Calculated ionisation energy and mean nearest-neighbour distance for films that contain oxygen

Below, ionisation energy and mean nearest-neighbour distance for 18 films that contain oxygen. All of it was calculated in GPAW at the PBEsol level.

```
crystal         crystal structure                    film  ionisation energy (eV)  mean nearest-neighbour distance (Å)
RbTlO(100)                 P4/nmm                   5.1 Å                     3.7                                 2.29
TaAlO4(010)                  C2/c                  10.0 Å                     7.0                                 1.85
Ba2LaNbO6(010)               C2/m                   6.1 Å                     4.6                                 2.13
AlCuO2(11-20)            P6_3/mmc                   5.7 Å                     4.8                                 1.82
TiO2(001)                  rutile                   7.4 Å                     5.7                                 1.87
SnO2(0001)                 P3_221                   8.3 Å                     7.4                                 1.95
SiGeO4(110)                C222_1                  10.0 Å                     8.1                                 1.67
Sr2TiO4(001)               I4/mmm                  18.8 Å                     4.1                                 2.12
Na2O(111)            antifluorite                   9.6 Å                     3.1                                 2.40
La2SO2(11-20)               P-3m1                   6.0 Å                     4.0                                 2.42
Ti3S2O4(001)                    –   7 Å, S at the surface                     6.9                                 2.01
HfO2(100)                P4_2/nmc                   5.3 Å                     4.6                                 2.09
AlInO3(10-10)            P6_3/mmc                   8.5 Å                     5.8                                 1.91
Ta2ZnO6(100)             P4_2/mnm                   7.1 Å                     7.5                                 1.89
MgZnO2(11-20)                   –  8 Å, Mg at the surface                     4.7                                 2.04
BaSr2O3(10-10)              P-3m1                   9.6 Å                     2.7                                 2.39
LuYO3(11-20)             P6_3/mmc                   3.6 Å                     5.2                                 2.09
SiGeN2O(010)                   Cc                   8.5 Å                     6.6                                 1.69
```

The largest mean nearest-neighbour distance belongs to La2SO2(11-20), at 2.42 Å, and the smallest mean nearest-neighbour distance to SiGeO4(110), at 1.67 Å. Crystals with a larger mean nearest-neighbour distance tend to have a lower ionisation energy, though not in every case. Compare SnO2(0001) and AlCuO2(11-20). The mean nearest-neighbour distance of SnO2(0001) is larger (1.95 Å against 1.82 Å), but its ionisation energy is higher (7.4 eV against 4.8 eV).